# Table of density of states near the Fermi level and degree of spin polarisation near the Fermi level for crystals that contain fluorine

The following table gives the density of states near the Fermi level and degree of spin polarisation near the Fermi level for 9 crystals that contain fluorine. The values are results of r2SCAN calculations run in the unnamed code. The geometries were not optimized with the present method. They had been relaxed with PBEsol in advance. Unlike the other columns, the mean atomic mass is derived from the formula alone and not from the calculations.

\begin{tabular}{lrrr}
\hline
crystal & DOS within 0.2 eV of the Fermi level (states/eV per atom) & degree of spin polarisation (\%) & mean atomic mass (u) \\
\hline
K2MnCoF6 (P4/mmm) & 0.11 & 28.0 & 31 \\
VNF (Cmmm) & 0.13 & 100.0 & 28 \\
MnCuF4 (Cmmm) & 0.33 & 100.0 & 32 \\
CeTl3F6 (Fm-3m) & 0.41 & 67.4 & 87 \\
Cr3C2F (P-4m2) & 0.42 & 18.7 & 33 \\
V3C2F (P-4m2) & 0.55 & 0.7 & 33 \\
Fe3C2F (P-4m2) & 0.64 & 44.6 & 35 \\
Cu2F3 (R-3c) & 0.84 & 100.0 & 37 \\
SmCoAsF (P4/nmm) & 1.17 & 78.4 & 76 \\
\hline
\end{tabular}

The mean atomic mass and the degree of spin polarisation near the Fermi level do not appear to be related in any systematic way for these crystals. A comparison of group means shows that the 3 crystals that contain carbon average 21.3 % in degree of spin polarisation near the Fermi level, and the others 79.0 %.